For 7 films that contain magnesium, the table gives the electron affinity, ionisation energy and minimum direct gap as calculated with PBEsol+D3 in GPAW 26.7.0. The crystal structures used here are relaxed beforehand with r2SCAN.

| crystal | crystal structure | film | electron affinity (eV) | ionisation energy (eV) | minimum direct gap (eV) |
|---|---|---|---|---|---|
| Mg5Te3Se2(100) | C2/m | 18.3 Å | 3.99 | 5.146 | 1.155 |
| MgBeHgS3(11-20) | P3m1 | 7.7 Å | 3.91 | 5.849 | 1.943 |
| MgCd2Te2Se(11-20) | P3m1 | 6.7 Å | 3.69 | 5.515 | 1.820 |
| MgTe(10-10) | wurtzite | 7.9 Å | 3.35 | 5.853 | 2.502 |
| MgSe(11-20) | wurtzite | 4.2 Å | 3.27 | 6.406 | 3.263 |
| MgAl2C2(10-11) | P-3m1 | 10.5 Å | 2.00 | 3.636 | 1.826 |
| MgSiO3(0001) | R-3 | 18.3 Å | 0.77 | 4.947 | 4.338 |

Crystals with a larger minimum direct gap mostly have a smaller electron affinity. Compare MgTe(10-10) with MgAl2C2(10-11): MgTe(10-10) has the larger minimum direct gap, 2.502 eV against 1.826 eV, while its electron affinity of 3.35 eV is larger than the 2.00 eV of MgAl2C2(10-11).

The electron affinity ranges from 0.77 eV for MgSiO3(0001) to 3.99 eV for Mg5Te3Se2(100). With 1.820 eV and 1.826 eV, MgCd2Te2Se(11-20) and MgAl2C2(10-11) hardly differ in minimum direct gap. Their electron affinities, 3.69 eV and 2.00 eV, differ clearly. On average, the electron affinity comes to 3.68 eV for the 3 crystals that contain tellurium and to 2.49 eV for the rest.